# Table of mean nearest-neighbour distance and electron affinity for films with (10-10) faces

Calculations with PBE in GPAW gave the mean nearest-neighbour distance and electron affinity listed here for 17 films with (10-10) faces.

\begin{tabular}{lrrrr}
\hline
crystal & crystal structure & film & mean nearest-neighbour distance (Å) & electron affinity (eV) \\
\hline
LiCl(10-10) & wurtzite & 6.8 Å & 2.296 & 1.73 \\
BN(10-10) & wurtzite & 13.3 Å & 1.524 & 2.60 \\
NbGaC2(10-10) & P6\_3mc & 5.9 Å & 1.978 & 3.34 \\
RbMnBr3(10-10) & P6\_3/mmc & 6.6 Å & 2.851 & 3.37 \\
K2PtF6(10-10) & P-3m1 & 15.3 Å & 2.162 & 3.37 \\
ZnSe(10-10) & wurtzite & 3.5 Å & 2.402 & 3.53 \\
InP(10-10) & wurtzite & 3.6 Å & 2.513 & 3.63 \\
ZnS(10-10) & P6\_3mc & 6.7 Å & 2.259 & 3.82 \\
GaSb(10-10) & wurtzite & 7.6 Å & 2.649 & 4.03 \\
CuCl(10-10) & wurtzite & 6.6 Å & 2.271 & 4.03 \\
Cd2TeSe(10-10) & – & 8 Å, Te at the surface & 2.691 & 4.11 \\
GaAs(10-10) & wurtzite & 17.5 Å & 2.475 & 4.29 \\
CdS(10-10) & P6\_3mc & 7.3 Å & 2.465 & 4.46 \\
AlAuO2(10-10) & P6\_3/mmc & 12.7 Å & 1.971 & 4.63 \\
AlIn5N6(10-10) & P31m & 10.5 Å & 2.040 & 4.75 \\
InN(10-10) & wurtzite & 9.3 Å & 2.113 & 4.75 \\
ZnO(10-10) & wurtzite & 11.4 Å & 1.943 & 4.90 \\
\hline
\end{tabular}

The mean nearest-neighbour distance is largest for RbMnBr3(10-10) (2.851 Å) and smallest for BN(10-10) (1.524 Å). No clear connection between the mean nearest-neighbour distance and the electron affinity appears in these data. At nearly equal mean nearest-neighbour distance, 2.296 Å for LiCl(10-10) and 2.259 Å for ZnS(10-10), the two crystals differ clearly in electron affinity, with 1.73 eV and 3.82 eV.